Shown below are 12 crystals with the half-Heusler structure with their lattice parameter a and formation energy. All values were calculated with LDA using GPAW.

| crystal | a (Å) | formation energy (eV/atom) |
|---|---|---|
| LuPtSb | 6.391 | −1.1945 |
| MgAuSn | 6.353 | −0.5280 |
| LuZnSn | 6.333 | −0.3689 |
| HfPdSn | 6.224 | −0.7980 |
| YNiSb | 6.200 | −1.0001 |
| LiAgS | 5.835 | −0.6053 |
| TiNiSn | 5.804 | −0.6360 |
| TiPtSi | 5.802 | −0.9778 |
| NiPtSi | 5.506 | −0.2202 |
| CoWSi | 5.466 | −0.1854 |
| CoMoSi | 5.454 | −0.2971 |
| AlNiCu | 5.435 | 0.0193 |

On the whole, the crystals whose lattice parameter a is larger are those whose formation energy is lower. LuZnSn and TiPtSi go against this tendency. The lattice parameter a of LuZnSn is larger (6.333 Å against 5.802 Å), while its formation energy is higher: −0.3689 eV/atom against −0.9778 eV/atom. LuPtSb and MgAuSn have nearly the same lattice parameter a (6.391 Å and 6.353 Å) but clearly different values of the formation energy: −1.1945 eV/atom and −0.5280 eV/atom.